Crystals of space group Pc that contain sulfur and their calculated band gap, density and lattice parameter b

The table lists the band gap, density and lattice parameter b of 9 crystals of space group Pc that contain sulfur, all calculated with PBEsol in Quantum ESPRESSO 7.5.

| crystal | band gap (eV) | density (g/cm³) | b (Å) |
|---|---|---|---|
| Zn2Cd4Se3S3 | 0.77 | 5.2 | 8.19 |
| CaZrHg2S4 | 0.95 | 5.9 | 8.14 |
| CaZrAu2S4 | 1.15 | 6.2 | 7.95 |
| Na2CaZrS4 | 1.72 | 3.0 | 7.66 |
| CaLi2ZrS4 | 1.65 | 3.0 | 7.42 |
| CaZrCu2S4 | 0.81 | 4.7 | 6.77 |
| HfSnS4 | 0.34 | 5.9 | 6.30 |
| Cs2H2SeSO8 | 4.06 | 3.6 | 5.93 |
| Fe2GeSeS2 | 0.35 | 6.4 | 5.62 |

The largest band gap belongs to Cs2H2SeSO8, at 4.06 eV, and the smallest band gap to HfSnS4, at 0.34 eV. As the band gap goes up, the density mostly goes down. Take CaZrAu2S4 and Zn2Cd4Se3S3: the band gap is larger for CaZrAu2S4 (1.15 eV against 0.77 eV), but the density is higher (6.2 g/cm³ against 5.2 g/cm³).

Calculations of this kind cannot show whether each of these crystals can be made, and some of them exist only on paper.